All values in the table were calculated with PBE using SIESTA. They cover the band gap, effective electron mass and effective hole mass of 8 crystals of space group P-42m.

\begin{tabular}{lrrr}
\hline
crystal & band gap (eV) & electron mass (mₑ) & hole mass (mₑ) \\
\hline
MgZn2CdO4 & 0.900 & 0.169 & 0.49 \\
Al2GaBAs4 & 0.587 & 0.219 & 0.16 \\
YAl2InN4 & 1.366 & 0.224 & 1.36 \\
Y2ScGaN4 & 0.543 & 0.287 & 1.42 \\
MgZn2GeO4 & 1.185 & 0.535 & 1.86 \\
NaSrLaTi4PbO12 & 1.716 & 0.679 & 1.06 \\
ScGaB2N4 & 2.351 & 1.092 & 1.27 \\
Li3PSe2S2 & 1.911 & 1.292 & 2.01 \\
\hline
\end{tabular}

Across the table, band gap and effective electron mass largely rise together. MgZn2CdO4 and Y2ScGaN4 do not follow this: MgZn2CdO4 has the larger band gap (0.900 eV against 0.543 eV), but its effective electron mass is smaller (0.169 mₑ against 0.287 mₑ). In the table, MgZn2CdO4 has the smallest effective electron mass, 0.169 mₑ, and Li3PSe2S2 the largest, 1.292 mₑ.